Calculations were carried out with GPAW at the WC level for 17 crystals that contain sodium. The band gaps obtained are listed below. The geometries used were obtained from a preceding relaxation with PBE. Unlike the other quantities, the mean atomic mass follows from the composition alone and was not obtained from the calculations.

```
crystal              band gap (eV)  mean atomic mass (u)
NaNiO2 (C2/m)                 0.00                  28.4
NaTiS2 (R-3m)                 0.00                  33.7
Na2NbSbO6 (R3)                2.69                  35.7
Na2NbSbO6 (R-3)               2.54                  35.7
Na2Zn (I4/mcm)                0.00                  37.1
KNaSe (Pnma)                  1.94                  47.0
Na3Sb (P6_3/mmc)              0.39                  47.7
Na2TaNbS6 (R3)                0.92                  51.2
NaAuO2 (C2/m)                 1.11                  63.0
K2Na3Ag3Se4 (Cm)              0.88                  65.6
NaYTeSe (R3m)                 1.22                  79.6
Na2Au (I4/mcm)                0.00                  81.0
Na2Hg (I4/mcm)                0.00                  82.2
Na2Pb6BiSbO12 (R-3)           1.10                  82.4
NaSbTeSe (R3m)                0.73                  87.8
NaLaTeSe (R3m)                1.65                  92.1
NaBiTeSe (R3m)                1.04                 109.6
```

For the 3 entries that contain niobium, the band gap averages 2.05 eV. The remaining entries average 0.72 eV. Within this table, the mean atomic mass shows no recognisable trend with the band gap.